How crystals of two elements compare in minimum direct gaps

For 6 crystals of two elements, we calculate the minimum direct gaps with G0W0@PBE, running the calculations in VASP, and collect the results in the table below. A prior relaxation with PBEsol fixes the crystal structures used here. The mean atomic mass is simple arithmetic on the formula, not an output of the calculations.

| crystal | minimum direct gap (eV) | mean atomic mass (u) |
|---|---|---|
| HfO2 (P4_2/mnm) | 5.57 | 70.16 |
| LiI (rock salt) | 6.27 | 66.92 |
| GeO2 (I-42d) | 6.75 | 34.88 |
| TiC (zinc blende) | 0.75 | 29.94 |
| TiO2 (I4_1/amd) | 3.94 | 26.62 |
| AlF3 (ReO3 type) | 13.34 | 20.99 |

The largest minimum direct gap belongs to AlF3 (13.34 eV) and the smallest to TiC (0.75 eV). In these crystals, the mean atomic mass does not follow the minimum direct gap in any clear way.